Table of minimum direct gap, mean nearest-neighbour distance, surface energy and ionisation energy for films with (11-20) faces

This table covers 12 films with (11-20) faces. Its columns give the minimum direct gap, mean nearest-neighbour distance, surface energy and ionisation energy. The numbers come from PBEsol calculations run in VASP.

```
crystal             crystal structure    film  minimum direct gap (eV)  mean nearest-neighbour distance (Å)  surface energy (J/m²)  ionisation energy (eV)
AlN(11-20)                   wurtzite   4.7 Å                      2.1                                 1.83                   2.51                    5.43
LiAlO2(11-20)                    R-3m   7.0 Å                      3.3                                 1.87                   2.25                    5.66
MgO(11-20)                   wurtzite   5.0 Å                      2.8                                 1.92                   1.48                    5.43
La2ZnNiO6(11-20)                  R-3  11.0 Å                      0.5                                 1.97                   1.18                    6.10
LaYO3(11-20)                    P-3m1   3.8 Å                      3.0                                 2.16                   1.03                    4.39
ZnHgSe2(11-20)                    R3m   4.1 Å                      1.7                                 2.43                   0.21                    5.61
Ga2In3As3P2(11-20)                R3m   4.1 Å                      1.8                                 2.44                   0.52                    5.29
In5SbP4(11-20)                    R3m   4.2 Å                      1.8                                 2.52                   0.47                    5.26
Cd2PI(11-20)                     P3m1  10.9 Å                      1.0                                 2.57                   0.26                    5.01
Hg2AsI(11-20)                     R3m   6.7 Å                      1.6                                 2.59                   0.11                    5.51
KInS2(11-20)                     R-3m   7.8 Å                      2.5                                 2.66                   0.27                    5.28
In2SbAs(11-20)                   P3m1   8.9 Å                      1.0                                 2.67                   0.38                    4.93
```

There is a tendency in the table. Crystals with a larger mean nearest-neighbour distance generally show a lower surface energy. It holds for most crystals, but not necessarily for all. Be careful with this trend. For In2SbAs(11-20), the mean nearest-neighbour distance is 2.67 Å and the surface energy is 0.38 J/m². For ZnHgSe2(11-20), the mean nearest-neighbour distance is 2.43 Å and the surface energy is 0.21 J/m². Here the larger mean nearest-neighbour distance comes with a surface energy that is higher. Let us start with the mean nearest-neighbour distance. In2SbAs(11-20) has the largest mean nearest-neighbour distance in the table, at 2.67 Å. AlN(11-20) has the smallest, at 1.83 Å.